### Effective hole mass, band gap and effective electron mass for a set of crystals that contain silicon

Collected here are the effective hole mass, band gap and effective electron mass of 10 crystals that contain silicon, as obtained from GLLB-SC calculations in GPAW. Prior to the calculations reported here, each structure was relaxed with PBE. The mean atomic mass in the table is not a result of the calculations but follows from the formula.

| crystal | structure | hole mass (mₑ) | band gap (eV) | electron mass (mₑ) | mean atomic mass (u) |
|---|---|---|---|---|---|
| SiC | zinc blende | 0.348 | 2.5 | 0.3 | 20.05 |
| Si3GeO8 | C2 | 2.931 | 8.1 | 0.7 | 23.74 |
| ZrSi5N8 | Pm | 1.439 | 4.6 | 1.1 | 24.55 |
| SiGe3O8 | C2 | 3.333 | 6.6 | 0.6 | 31.16 |
| SnSiO4 | P-42_1m | 1.942 | 3.9 | 0.3 | 35.13 |
| Si10GeSn | Cm | 0.211 | 0.9 | 0.3 | 39.35 |
| SiSnC2 | R3m | 0.406 | 1.9 | 0.3 | 42.70 |
| SiGeSn2C4 | P3m1 | 0.376 | 2.2 | 0.3 | 48.27 |
| Hf3Si3N8 | R-3m | 0.742 | 3.1 | 0.6 | 52.27 |
| Si2Ge3Sn | I-4m2 | 0.073 | 0.5 | 0.1 | 65.46 |

At one end of the range lies Si3GeO8, with a band gap of 8.1 eV. At the other lies Si2Ge3Sn, with 0.5 eV. Where the band gap is larger, the effective hole mass is mostly larger too.

SiC and SiSnC2 run against this tendency: the band gap of SiC is larger (2.5 eV against 1.9 eV), yet its effective hole mass is smaller (0.348 mₑ against 0.406 mₑ). A mean band gap of 6.2 eV is found for the 3 crystals that contain oxygen, compared with 2.2 eV for the others.